### Calculated values of band gap and ionisation energy for single layers that contain chlorine

The band gap and ionisation energy shown in the table for 10 single layers that contain chlorine are not measured but computed, using r2SCAN as implemented in GPAW 26.7.0.

```json
[
  {"crystal": "Cd2I3Cl", "band gap (eV)": 2.7, "ionisation energy (eV)": 6.67},
  {"crystal": "Cd2I2BrCl", "band gap (eV)": 3.0, "ionisation energy (eV)": 6.72},
  {"crystal": "Cd2Br3Cl", "band gap (eV)": 4.0, "ionisation energy (eV)": 7.66},
  {"crystal": "Hg3SiPb2Cl18", "band gap (eV)": 1.7, "ionisation energy (eV)": 7.87},
  {"crystal": "ZnSiCl6", "band gap (eV)": 4.4, "ionisation energy (eV)": 7.90},
  {"crystal": "Zn3SiPb2Cl18", "band gap (eV)": 1.9, "ionisation energy (eV)": 8.08},
  {"crystal": "Mg2ZnCl6", "band gap (eV)": 5.6, "ionisation energy (eV)": 8.30},
  {"crystal": "CaMg4ZnCl12", "band gap (eV)": 5.6, "ionisation energy (eV)": 8.46},
  {"crystal": "ScCl3", "band gap (eV)": 4.4, "ionisation energy (eV)": 8.58},
  {"crystal": "CaMg2Cl6", "band gap (eV)": 6.2, "ionisation energy (eV)": 8.63}
]
```

CaMg2Cl6 stands out with an ionisation energy of 8.63 eV, the highest in the table, while the ionisation energy of Cd2I3Cl, at 6.67 eV, is the lowest. If we order the crystals by ionisation energy, we see that those with a higher ionisation energy mostly also have a larger band gap, though not in every case. Zn3SiPb2Cl18 and Cd2Br3Cl run against this tendency. Zn3SiPb2Cl18 has the higher ionisation energy (8.08 eV against 7.66 eV), while its band gap of 1.9 eV is smaller than the 4.0 eV of Cd2Br3Cl. A close similarity in ionisation energy does not guarantee one in band gap. Hg3SiPb2Cl18 (7.87 eV) and ZnSiCl6 (7.90 eV) are a case in point, with a band gap of 1.7 eV and 4.4 eV.